# Computed maximum shift of a host atom and defect formation energy in point defects in crystals that contain silicon

Using MACE 0.3.16 with MACE-MPA-0, I calculated the maximum shift of a host atom and defect formation energy of 14 point defects in crystals that contain silicon, as listed below.

| crystal | crystal structure | defect | max. shift of a host atom (Å) | defect formation energy (eV) |
|---|---|---|---|---|
| SiGe3Sn2 | P3m1 | Sn-on-Si antisite (next to 4 Sn), cell of 36 atoms | 0.23 | 0.1 |
| Ti2Si3Ge | C222 | Ge-on-Ti antisite (site 1 of 3), cell of 24 atoms | 0.12 | 3.4 |
| CdSiN2 | R3m | N vacancy (4-fold site), cell of 27 atoms | 0.24 | -0.5 |
| MgZnSiO4 | Imma | Si vacancy, cell of 27 atoms | 0.41 | 13.1 |
| Si13Ge | R3m | Si vacancy (site 2 of 13), cell of 41 atoms | 0.43 | 2.7 |
| SiGe3 | C2/m | Ge interstitial, cell of 33 atoms | 0.11 | 2.8 |
| TiSiN2O | P2_1 | N vacancy (next to 1 Si and 2 Ti), cell of 29 atoms | 0.31 | 3.3 |
| W2MoSi6 | C222 | W-on-Si antisite (next to 3 Mo, 5 Si and 2 W), cell of 36 atoms | 0.06 | 2.3 |
| CaMgSi | Pnma | Mg-on-Si antisite, cell of 24 atoms | 0.11 | 2.0 |
| Co2NiSi6 | I4/mmm | Si interstitial, cell of 46 atoms | 1.99 | 2.8 |
| Si4Ge3Sn | P3m1 | Ge interstitial, cell of 33 atoms | 1.62 | 2.0 |
| Si5Ge5Sn2 | Pm | H interstitial, cell of 25 atoms | 0.51 | 0.9 |
| NiPt3Si4 | Pm | Pt vacancy (site 3 of 3), cell of 31 atoms | 0.24 | 1.9 |
| Si3Ge6Sn | R3m | O interstitial, cell of 31 atoms | 0.51 | -2.3 |

The maximum shift of a host atom ranged from 0.06 Å for the W-on-Si antisite in W2MoSi6 up to 1.99 Å for the Si interstitial in Co2NiSi6. I could not see any clear link between the maximum shift of a host atom and the defect formation energy in these results.

The defects were neutral, and their energies were for atoms exchanged with the pure elements.